Below are 12 crystals of two elements with their maximum zone-centre phonon frequency without LO shift and volume per atom. All values were calculated with MS2 in VASP 6.6.1.

```json
[
  {"crystal": "MnAu (CsCl type)", "max. phonon at Γ, no LO shift (cm⁻¹)": 205.7, "volume per atom (Å³)": 16.2},
  {"crystal": "BaTe (rock salt)", "max. phonon at Γ, no LO shift (cm⁻¹)": 93.2, "volume per atom (Å³)": 43.5},
  {"crystal": "LaTe (rock salt)", "max. phonon at Γ, no LO shift (cm⁻¹)": 153.1, "volume per atom (Å³)": 33.2},
  {"crystal": "SiGe (R-3m)", "max. phonon at Γ, no LO shift (cm⁻¹)": 505.1, "volume per atom (Å³)": 21.4},
  {"crystal": "CeMg (CsCl type)", "max. phonon at Γ, no LO shift (cm⁻¹)": 229.4, "volume per atom (Å³)": 26.8},
  {"crystal": "InP (zinc blende)", "max. phonon at Γ, no LO shift (cm⁻¹)": 308.4, "volume per atom (Å³)": 25.7},
  {"crystal": "InAs (rock salt)", "max. phonon at Γ, no LO shift (cm⁻¹)": 113.5, "volume per atom (Å³)": 22.5},
  {"crystal": "TaC (rock salt)", "max. phonon at Γ, no LO shift (cm⁻¹)": 558.7, "volume per atom (Å³)": 11.0},
  {"crystal": "SnO2 (rutile)", "max. phonon at Γ, no LO shift (cm⁻¹)": 761.1, "volume per atom (Å³)": 12.1},
  {"crystal": "InSb (zinc blende)", "max. phonon at Γ, no LO shift (cm⁻¹)": 172.3, "volume per atom (Å³)": 34.7},
  {"crystal": "VC (rock salt)", "max. phonon at Γ, no LO shift (cm⁻¹)": 548.4, "volume per atom (Å³)": 8.9},
  {"crystal": "MgB2 (P6/mmm)", "max. phonon at Γ, no LO shift (cm⁻¹)": 726.9, "volume per atom (Å³)": 9.5}
]
```

In most cases a higher maximum zone-centre phonon frequency without LO shift goes with a smaller volume per atom, although there are exceptions. SnO2 has a higher maximum zone-centre phonon frequency without LO shift than VC (761.1 cm⁻¹ against 548.4 cm⁻¹), but its volume per atom, 12.1 Å³, is larger than that of VC, 8.9 Å³.

CeMg is another exception: its maximum zone-centre phonon frequency without LO shift is higher than that of InAs (229.4 cm⁻¹ against 113.5 cm⁻¹), yet its volume per atom is larger (26.8 Å³ against 22.5 Å³). The volume per atom is largest for BaTe, at 43.5 Å³, and smallest for VC, at 8.9 Å³.